Here we turn to 12 crystals of two elements. Their density and mean nearest-neighbour distance, as listed in the table, come from calculations with r2SCAN+rVV10 performed in the unnamed plane-wave code. Strictly speaking, the mean atomic mass is not an outcome of the calculations but a consequence of the composition given by the formula.

```
crystal           mean atomic mass (u)  density (g/cm³)  mean nearest-neighbour distance (Å)
MoO3 (Cmcm)                         36             4.87                               1.7890
CO2 (Cmce)                          15             1.81                               1.1605
AgAu (P4/mmm)                      152            14.88                               2.8625
V7Ni (I4/mmm)                       52             6.78                               2.5242
TaSe2 (P6_3/mmc)                   113             8.38                               2.5937
RhW (P4/mmm)                       143            16.40                               2.7284
InCu (R-3m)                         89             8.50                               2.7581
AuPd (P4/mmm)                      152            15.84                               2.8130
BN (P-6m2)                          12             2.34                               1.4435
La2O3 (R-3c)                        65             6.22                               2.3939
HfCl4 (P2/c)                        64             3.96                               2.3754
TiGe (NiAs type)                    60             5.64                               2.6124
```

- No crystal in the table exceeds AgAu in mean nearest-neighbour distance (2.8625 Å), and none falls below CO2 (1.1605 Å).
- The table shows a general tendency for the mean nearest-neighbour distance to rise with the density, even if individual crystals depart from it.
- A comparison of V7Ni with TiGe runs the other way. With 6.78 g/cm³ against 5.64 g/cm³, the density of V7Ni is higher, while its mean nearest-neighbour distance, 2.5242 Å against 2.6124 Å, is smaller.
- In the case of RhW and AgAu, the trend fails as well. With 16.40 g/cm³, the density of RhW is higher than that of AgAu (14.88 g/cm³), whereas the mean nearest-neighbour distance of RhW, at 2.7284 Å, is smaller than the 2.8625 Å of AgAu.